Using UPET, the surface energy and mean nearest-neighbour distance of 14 films that contain tungsten were calculated with PET-OMat-S. The results are set out in the table below.

```
crystal          crystal structure    film  surface energy (J/m²)  mean nearest-neighbour distance (Å)
TiWGe(10-10)                 P-62m   6.1 Å                    2.1                                 2.55
TaWMo3(010)                     Cm   4.5 Å                    2.7                                 2.53
TaW(010)                      P2/m  11.3 Å                    2.7                                 2.71
Ta2W2CN3(100)                 Imm2   5.8 Å                    2.5                                 2.10
W2MoSi5Ge(010)                  Cm   6.9 Å                    1.9                                 2.57
WN(11-20)                  WC type  10.0 Å                    1.7                                 2.16
TiAlW(001)                    Fmm2   7.0 Å                    2.1                                 2.66
VW2CN2(010)                   Amm2   8.5 Å                    2.6                                 2.09
WGe(001)                     P2_13   5.0 Å                    1.4                                 2.56
HfNbW2C3(11-20)                R3m   6.3 Å                    2.7                                 2.08
WSi2(100)                   I4/mmm   4.8 Å                    2.5                                 2.56
TaWN2(11-20)                 P-6m2   4.4 Å                    2.1                                 2.10
TaW2(010)                     Fmmm   9.2 Å                    2.9                                 2.73
WB(110)                   I4_1/amd   6.6 Å                    2.3                                 2.02
```

Knowing the surface energy of a crystal in this table tells us little about its mean nearest-neighbour distance. The largest mean nearest-neighbour distance in the table belongs to TaW2(010), at 2.73 Å, and the smallest to WB(110), at 2.02 Å.